For 8 crystals that contain silicon, the table gives the band gaps as calculated with MS2 in VASP 6.6.1. All crystal structures were relaxed beforehand with PBEsol. Unlike the other columns, the mean atomic mass follows directly from the formula.

```json
[
  {"crystal": "WMoSi3Ge", "structure": "Cm", "band gap (eV)": 0.0, "mean atomic mass (u)": 72.78},
  {"crystal": "Zr2TaVSi4", "structure": "Pmm2", "band gap (eV)": 0.0, "mean atomic mass (u)": 65.83},
  {"crystal": "NiRuSiGe", "structure": "Pm", "band gap (eV)": 0.0, "mean atomic mass (u)": 65.12},
  {"crystal": "TiNbSi2Ge2", "structure": "F222", "band gap (eV)": 0.0, "mean atomic mass (u)": 57.03},
  {"crystal": "HfSiO4", "structure": "Cmmm", "band gap (eV)": 2.1, "mean atomic mass (u)": 45.10},
  {"crystal": "SnSiO4", "structure": "P321", "band gap (eV)": 2.5, "mean atomic mass (u)": 35.13},
  {"crystal": "Ge2SiN4", "structure": "Cc", "band gap (eV)": 2.9, "mean atomic mass (u)": 32.77},
  {"crystal": "SiO2", "structure": "rutile", "band gap (eV)": 6.0, "mean atomic mass (u)": 20.03}
]
```

A higher mean atomic mass mostly goes with a smaller band gap.